The table lists the ionisation energy and electron affinity of 7 films with (001) faces, calculated with LDA in CP2K 2026.2. Before these calculations, the crystal structures were relaxed with r2SCAN.

```
crystal,crystal structure,film,ionisation energy (eV),electron affinity (eV)
SiGe(001),C2/c,"7.2 Å, H-capped",4.459,3.478
AgBr(001),rock salt,14.2 Å,5.722,5.224
GeO2(001),rutile,7.2 Å,7.038,6.591
YSc4N5(001),I4/m,6.8 Å,3.768,3.635
Ga2O3(001),C2/m,22.6 Å,7.158,6.108
Cs2Se(001),Pnma,16.0 Å,2.959,1.545
Na4ZnCdS4(001),I222,16.3 Å,4.940,3.052
```

The electron affinity ranges from 1.545 eV for Cs2Se(001) to 6.591 eV for GeO2(001). Crystals with a larger electron affinity mostly have a higher ionisation energy as well. YSc4N5(001) runs against this tendency: its electron affinity is larger than that of Na4ZnCdS4(001) (3.635 eV against 3.052 eV), yet its ionisation energy is lower (3.768 eV against 4.940 eV).